Point defects in crystals that contain chlorine, calculated distance to the site's neighbours and gap between filled and empty levels

For 8 point defects in crystals that contain chlorine, the distance to the site's neighbours and gap between filled and empty levels were computed at the LDA level in VASP and are listed here.

| crystal | crystal structure | defect | mean distance to neighbours (Å) | gap between filled and empty levels (eV) |
|---|---|---|---|---|
| K2BrCl | R-3m | 25% Se | 3.16 | 0.0 |
| Cs4BrCl3 | Pmmm | Se-doped, cell of 32 atoms | 3.53 | 0.0 |
| BaCaCl2F2 | P4mm | 12.5% S | 3.33 | 0.0 |
| RbKCl2 | P4/mmm | Ba-doped, cell of 32 atoms | 3.09 | 0.0 |
| CaLi6Cl8 | Fm-3m | Pb-doped, cell of 30 atoms | 2.98 | 0.3 |
| CuCl | Pa-3 | Br-doped, cell of 32 atoms | 2.42 | 0.5 |
| LiAgCl2 | I4_1/amd | K-doped, cell of 32 atoms | 2.80 | 1.5 |
| Li5Br2Cl3 | R-3m | I-doped, cell of 40 atoms | 2.73 | 4.5 |

- On the whole, the gap between filled and empty levels tended to be smaller where the distance to the site's neighbours was larger.
- Comparing K-doped LiAgCl2 with Br-doped CuCl gave an exception. K-doped LiAgCl2 had a larger distance to the site's neighbours, 2.80 Å against 2.42 Å, and still a gap between filled and empty levels that was larger, 1.5 eV against 0.5 eV.
- The 3 crystals that contain lithium had a mean gap between filled and empty levels of 2.1 eV, the others one of 0.1 eV.